Using VASP, the band gaps of the 8 crystals of space group Amm2 that contain arsenic collected in this table were computed with LAK. Before these calculations, the structures had been relaxed with r2SCAN. The column of mean atomic masses is derived from the formulas rather than computed.

<table>
<tr><th>crystal</th><th>mean atomic mass (u)</th><th>band gap (eV)</th></tr>
<tr><td>Sc2AlGaAs4</td><td>61</td><td>1.09</td></tr>
<tr><td>La2Pd4As3P</td><td>96</td><td>0.00</td></tr>
<tr><td>AlIn3As4</td><td>84</td><td>1.01</td></tr>
<tr><td>In4Sb3As</td><td>112</td><td>0.00</td></tr>
<tr><td>Al4Sb3As</td><td>69</td><td>1.10</td></tr>
<tr><td>AlGaIn2As4</td><td>78</td><td>1.02</td></tr>
<tr><td>La2Pd4AsP3</td><td>87</td><td>0.00</td></tr>
<tr><td>In8As5P3</td><td>87</td><td>0.88</td></tr>
</table>

There is a general tendency for the band gap to be smaller where the mean atomic mass is higher. Compared with Sc2AlGaAs4, Al4Sb3As has a higher mean atomic mass (69 u vs. 61 u) and still a larger band gap (1.10 eV vs. 1.09 eV), contrary to the trend. Averaged over the 4 entries that contain aluminium, the band gap is 1.06 eV, whereas the remaining crystals average 0.22 eV.